Here are calculated values for 7 films with (11-20) faces that contain phosphorus, covering electron affinity and minimum direct gap, obtained with optB86b-vdW using VASP 6.6.1. The crystal structures were relaxed beforehand with PBEsol.

| crystal | crystal structure | film | electron affinity (eV) | minimum direct gap (eV) |
|---|---|---|---|---|
| Zn7Al7Sb2P5S7(11-20) | – | 13 Å, Sb at the surface | 4.05 | 1.7 |
| ZnAlPS(11-20) | – | 13 Å, P at the surface | 4.17 | 2.1 |
| AlP(11-20) | wurtzite | 9.7 Å | 4.06 | 1.9 |
| AlTlAsP(11-20) | P3m1 | 4.1 Å | 3.97 | 1.9 |
| Zn7Al7As2P5S7(11-20) | – | 13 Å, As at the surface | 4.12 | 2.1 |
| CaCuP(11-20) | P6_3/mmc | 8.0 Å | 3.09 | 0.7 |
| Zn7Al7P5S7N2(11-20) | – | 13 Å, N at the surface | 3.79 | 1.8 |

As a rough rule in this table, the minimum direct gap is larger for crystals whose electron affinity is larger, although not every pair follows it. One pair that goes against the trend is Zn7Al7Sb2P5S7(11-20) and AlTlAsP(11-20). The electron affinity is 4.05 eV for Zn7Al7Sb2P5S7(11-20) and 3.97 eV for AlTlAsP(11-20), while the minimum direct gap is 1.7 eV and 1.9 eV, so the minimum direct gap of Zn7Al7Sb2P5S7(11-20) is smaller despite its larger electron affinity. The mean minimum direct gap is 1.9 eV over the 4 crystals that contain sulfur and 1.5 eV over the others.